This table gives calculated values of the elastic constant C11 and Young's modulus for 19 crystals that contain platinum, obtained with PET-OMat-S in UPET 0.3.1.

```
crystal         structure  C11 (GPa)  Young's modulus (GPa)
PtMo3               Pm-3n     398.29                  206.2
Ta6AlPt              Pm-3     347.02                  196.1
FeNiPt               P3m1     333.37                  220.3
CrPt4                I4/m     301.93                  214.0
Cu6PtIr             P-6m2     261.56                  145.9
Co6Pt2SiGe3          P3m1     256.49                   83.3
Pt4SiGe            P4/mmm     253.87                  153.0
MnCoNiPt           P4/mmm     249.96                  228.7
Co3Ni3Pt2            P4mm     246.06                  246.2
MnFePd9Pt            P3m1     245.39                  147.1
PtIr3Sn4               R3     218.27                  102.5
Mn3Co3Pt2           P-4m2     212.83                  207.6
HfPtGe       half-Heusler     204.04                  152.5
CaPt2         cubic Laves     181.59                  138.6
LaGa5Pt            P4/mmm     146.85                  111.8
PdPtSn2             P-3m1     132.29                   89.5
Ga2Pt        antifluorite     114.21                   55.1
GdYPt2Sn2             R3m     110.43                   49.6
CrCd2Pt2Ru            R3m      71.33                   49.5
```

As a rule, a higher Young's modulus goes with a higher elastic constant C11, though not in every case. HfPtGe and Co6Pt2SiGe3 run against this tendency. Although the Young's modulus of HfPtGe is higher, 152.5 GPa as against 83.3 GPa, its elastic constant C11 (204.04 GPa) is lower than that of Co6Pt2SiGe3 (256.49 GPa). Among the 3 crystals that contain tin, the elastic constant C11 averages 153.66 GPa, and among the others it averages 239.05 GPa. The elastic constant C11 is highest for PtMo3 (398.29 GPa) and lowest for CrCd2Pt2Ru (71.33 GPa).